# Electron affinity, band gap and ionisation energy of films with (010) faces

For 9 films with (010) faces, the electron affinity, band gap and ionisation energy given here were computed at the r2SCAN+D4 level using the unnamed code.

```json
[
  {"crystal": "ZnCd3O4(010)", "crystal structure": "C2/m", "film": "4.9 Å", "electron affinity (eV)": 4.62, "band gap (eV)": 0.241, "ionisation energy (eV)": 4.9},
  {"crystal": "AlGaAsP(010)", "crystal structure": "Cm", "film": "5.9 Å", "electron affinity (eV)": 4.92, "band gap (eV)": 0.680, "ionisation energy (eV)": 5.6},
  {"crystal": "Ga4CdBi4S(010)", "crystal structure": "R3m", "film": "4.4 Å", "electron affinity (eV)": 3.60, "band gap (eV)": 1.086, "ionisation energy (eV)": 4.7},
  {"crystal": "AlGaIn2P4(010)", "crystal structure": "Cm", "film": "10.0 Å", "electron affinity (eV)": 4.21, "band gap (eV)": 1.378, "ionisation energy (eV)": 5.6},
  {"crystal": "SrZnO2(010)", "crystal structure": "Pnma", "film": "6.6 Å", "electron affinity (eV)": 2.94, "band gap (eV)": 2.094, "ionisation energy (eV)": 5.0},
  {"crystal": "ZnBe3TeSe2S(010)", "crystal structure": "Cm", "film": "11.4 Å", "electron affinity (eV)": 3.94, "band gap (eV)": 2.153, "ionisation energy (eV)": 6.1},
  {"crystal": "Mg2Zn3Te5(010)", "crystal structure": "R3m", "film": "6.6 Å", "electron affinity (eV)": 3.29, "band gap (eV)": 2.429, "ionisation energy (eV)": 5.7},
  {"crystal": "Li3Al2GaO6(010)", "crystal structure": "C2/m", "film": "8.5 Å", "electron affinity (eV)": 2.16, "band gap (eV)": 4.111, "ionisation energy (eV)": 6.3},
  {"crystal": "CsCN(010)", "crystal structure": "Amm2", "film": "14.4 Å", "electron affinity (eV)": 1.21, "band gap (eV)": 4.795, "ionisation energy (eV)": 6.0}
]
```

The band gaps and electron affinities broadly run against each other: where the band gap is larger, the electron affinity is mostly smaller. A case that does not fit is the comparison of AlGaAsP(010) (band gap 0.680 eV, electron affinity 4.92 eV) with ZnCd3O4(010) (band gap 0.241 eV, electron affinity 4.62 eV), where the larger band gap is accompanied by a larger electron affinity. Among the crystals listed, CsCN(010) has the largest band gap, at 4.795 eV, while ZnCd3O4(010) has the smallest, at 0.241 eV.